### Comparing films with (10-10) faces by density of states near the Fermi level and work function

None of the numbers below were measured. The density of states near the Fermi level and work function of these 7 films with (10-10) faces were calculated with PBE in VASP. The structures themselves were not relaxed in these calculations. That step had been done earlier with PBEsol.

```
crystal          crystal structure                   film  DOS within 0.2 eV of the Fermi level (states/eV per atom)  work function (eV)
Sr(10-10)                      hcp                 10.9 Å                                                        1.4                 2.5
Ta4V2C3(10-10)                   –  8 Å, V at the surface                                                        0.7                 3.4
Nb2CN(10-10)                 P-3m1                  7.8 Å                                                        0.5                 3.6
V2C(10-10)               CdI2 type                 12.4 Å                                                        0.8                 3.2
Mn3CrTe4(10-10)              P-3m1                 10.7 Å                                                        0.7                 4.5
ZrTi2N3(10-10)               P-3m1                 10.6 Å                                                        0.5                 4.0
Al5Mo(10-10)                P6_322                 12.7 Å                                                        0.4                 4.0
```

The work function generally moves against the density of states near the Fermi level. Crystals with a higher density of states near the Fermi level mostly show a smaller work function, even if not all of them do. Compare Mn3CrTe4(10-10) with Nb2CN(10-10). Mn3CrTe4(10-10) has a higher density of states near the Fermi level, 0.7 states/eV per atom against 0.5 states/eV per atom, and still its work function, at 4.5 eV, is larger than that of Nb2CN(10-10), at 3.6 eV.